# Calculated density, formation energy and mean nearest-neighbour distance of crystals that contain phosphorus

The table lists 10 crystals that contain phosphorus with their density, formation energy and mean nearest-neighbour distance. All values come from PBE calculations run in SIESTA 5.4.2.

```
crystal            density (g/cm³)  formation energy (eV/atom)  mean nearest-neighbour distance (Å)
SrIn2SbP (P6_3mc)            5.006                       −0.54                               2.8702
Al4GaIn2As6P (Cm)            4.218                       −0.42                               2.4861
Al2InAsP2 (Imm2)             3.565                       −0.47                               2.4441
Nb4AsP3 (Cm)                 6.775                       −0.93                               2.5556
Ca2MgP2O8 (R-3m)             3.315                       −2.64                               1.7103
AlIn2P3 (P3m1)               3.905                       −0.34                               2.4839
Ta2Nb2AsP3 (Cm)              9.030                       −0.88                               2.5507
Ga3Sb2P (Imm2)               4.954                       −0.22                               2.5073
LiMnPO4 (R-3)                3.051                       −2.08                               1.6804
Mg3P2O8 (R-3m)               3.327                       −2.35                               1.6685
```

Ta2Nb2AsP3 has the highest density here, 9.030 g/cm³. LiMnPO4 has the lowest, 3.051 g/cm³. The mean nearest-neighbour distance and the density tend to move together. A larger mean nearest-neighbour distance usually comes with a higher density. There can be exceptions. Compare SrIn2SbP with Ta2Nb2AsP3. The mean nearest-neighbour distance is 2.8702 Å for SrIn2SbP and 2.5507 Å for Ta2Nb2AsP3. The density is 5.006 g/cm³ for SrIn2SbP and 9.030 g/cm³ for Ta2Nb2AsP3. So here the trend breaks, since the density of SrIn2SbP is lower. Group the crystals. The 3 that contain oxygen have a mean density of 3.231 g/cm³. The remaining ones have a mean of 5.350 g/cm³. Take Ta2Nb2AsP3 and Ga3Sb2P. The mean nearest-neighbour distance barely differs, 2.5507 Å versus 2.5073 Å. The density does differ, 9.030 g/cm³ versus 4.954 g/cm³.

Volumes from PBE are usually slightly too large. So the densities are slightly too low.